This table gives calculated values of minimum direct gaps for 11 crystals that contain hafnium. The calculations were done with AM05 in VASP 6.6.1. Note for beginners: the structures were not relaxed with the same method. That step was done beforehand with PBE. Unlike the other columns, the mean atomic mass is simply worked out from the formula of each crystal.

<table>
<tr><th>crystal</th><th>mean atomic mass (u)</th><th>minimum direct gap (eV)</th></tr>
<tr><td>HfGe2SnO8 (Cm)</td><td>47.54</td><td>2.5</td></tr>
<tr><td>Hf3SnO8 (I-42m)</td><td>65.18</td><td>3.7</td></tr>
<tr><td>HfSe2 (P2_1/c)</td><td>112.14</td><td>0.9</td></tr>
<tr><td>Zr2HfGeO8 (Pmm2)</td><td>46.80</td><td>1.0</td></tr>
<tr><td>Zr2HfTiO8 (Pmm2)</td><td>44.73</td><td>2.3</td></tr>
<tr><td>HfTiGe2O8 (Cm)</td><td>41.63</td><td>2.8</td></tr>
<tr><td>HfSiTe4 (Cmc2_1)</td><td>119.50</td><td>0.5</td></tr>
<tr><td>BaHfAl2O6 (R32)</td><td>46.58</td><td>3.1</td></tr>
<tr><td>ZrHfGe2O8 (Cm)</td><td>45.25</td><td>3.7</td></tr>
<tr><td>HfSiGeO6 (P2)</td><td>41.69</td><td>4.4</td></tr>
<tr><td>Ba2HfPbO6 (P4/mmm)</td><td>75.63</td><td>0.6</td></tr>
</table>

The minimum direct gap ranges from 0.5 eV for HfSiTe4 up to 4.4 eV for HfSiGeO6. Broadly speaking, where the minimum direct gap is larger, the mean atomic mass is lower. Not every pair follows this. The mean atomic mass of Hf3SnO8 (65.18 u) is higher than that of Zr2HfTiO8 (44.73 u), even though Hf3SnO8 has a larger minimum direct gap, 3.7 eV against 2.3 eV. Comparing ZrHfGe2O8 with HfTiGe2O8 gives another counter-example. Of the two, ZrHfGe2O8 has the larger minimum direct gap, 3.7 eV rather than 2.8 eV, and yet the mean atomic mass of ZrHfGe2O8, 45.25 u, is higher than the 41.63 u found for HfTiGe2O8.